## Crystals of three elements: calculated density, density of states near the Fermi level and mean nearest-neighbour distance

For 14 crystals of three elements, the density, density of states near the Fermi level and mean nearest-neighbour distance were calculated with PBEsol in CP2K. The results are given in the following table. The mean atomic mass listed in the table is obtained from the formula and not from the calculations.

```
crystal,structure,density (g/cm³),DOS within 0.2 eV of the Fermi level (states/eV per atom),mean nearest-neighbour distance (Å),mean atomic mass (u)
HgPd2Sb,Heusler,12.188,0.36,2.87,133.80
ScInPd2,Heusler,9.016,0.49,2.81,93.15
Ta3NbRu4,I4/mmm,13.803,0.84,2.70,130.00
V3BiSb,R-3m,8.857,0.99,2.62,96.71
NbCo2Pt,P4/mmm,13.051,0.49,2.61,101.46
V2FeMo,Heusler,8.275,0.56,2.55,63.42
CdSnP2,R3m,4.655,0.14,2.53,73.27
Sc3InB,Pm-3m,4.335,0.93,2.51,52.10
Ti3Co4Ag,R-3m,7.996,0.81,2.44,60.90
PdPtSi2,P2_1/m,9.988,0.23,2.44,89.42
Ni4PtGe,P-6m2,11.569,1.34,2.40,83.75
Hf2HC,R-3m,12.852,0.48,2.27,92.50
ZrVC2,P-6m2,5.367,0.35,2.13,41.55
HfVN2,R3m,8.505,0.59,1.99,64.36
```

The data indicate that mean nearest-neighbour distance and mean atomic mass tend to increase together. A larger mean nearest-neighbour distance is mostly accompanied by a higher mean atomic mass. One exception is V2FeMo, compared with Hf2HC. Although the mean nearest-neighbour distance of V2FeMo is larger (2.55 Å against 2.27 Å), its mean atomic mass (63.42 u) is lower than that of Hf2HC (92.50 u). The largest mean nearest-neighbour distance in the table belongs to HgPd2Sb (2.87 Å). The smallest belongs to HfVN2 (1.99 Å).